# Computed shear modulus, volume per atom and formation energy of selected crystals of space group R3

Calculated values of shear modulus, volume per atom and formation energy for 10 crystals of space group R3 follow. Method: PET-MAD-S 1.6+D3(BJ). Program: UPET.

```json
[
  {"crystal": "YSbI6", "shear modulus (GPa)": 6.38, "volume per atom (Å³)": 41.7, "formation energy (eV/atom)": -1.285},
  {"crystal": "ZnGeBr6", "shear modulus (GPa)": 10.20, "volume per atom (Å³)": 27.4, "formation energy (eV/atom)": -0.905},
  {"crystal": "Sn3Se4S2", "shear modulus (GPa)": 20.00, "volume per atom (Å³)": 25.0, "formation energy (eV/atom)": -0.483},
  {"crystal": "Ca2ZrHfS6", "shear modulus (GPa)": 29.74, "volume per atom (Å³)": 23.3, "formation energy (eV/atom)": -2.089},
  {"crystal": "ScAlGa2Se6", "shear modulus (GPa)": 22.74, "volume per atom (Å³)": 21.6, "formation energy (eV/atom)": -0.941},
  {"crystal": "Zn2GeSnS6", "shear modulus (GPa)": 27.80, "volume per atom (Å³)": 18.8, "formation energy (eV/atom)": -0.539},
  {"crystal": "Ru4Ge3Pb", "shear modulus (GPa)": 66.55, "volume per atom (Å³)": 15.3, "formation energy (eV/atom)": -0.036},
  {"crystal": "Ru4Ge3Sn", "shear modulus (GPa)": 70.87, "volume per atom (Å³)": 14.9, "formation energy (eV/atom)": -0.207},
  {"crystal": "Ru4SiGe3", "shear modulus (GPa)": 71.29, "volume per atom (Å³)": 13.8, "formation energy (eV/atom)": -0.385},
  {"crystal": "Ru4Ge3C", "shear modulus (GPa)": 81.49, "volume per atom (Å³)": 13.4, "formation energy (eV/atom)": 0.018}
]
```

YSbI6 sits at the bottom in shear modulus with 6.38 GPa. Ru4Ge3C sits at the top with 81.49 GPa. In most cases, the volume per atom is smaller where the shear modulus is higher. Ca2ZrHfS6 runs against this: its shear modulus is higher than that of ScAlGa2Se6 (29.74 GPa against 22.74 GPa), yet its volume per atom is larger (23.3 Å³ against 21.6 Å³). Of the listed crystals, 4 contain ruthenium. Their mean shear modulus is 72.55 GPa, against 19.48 GPa for the remainder.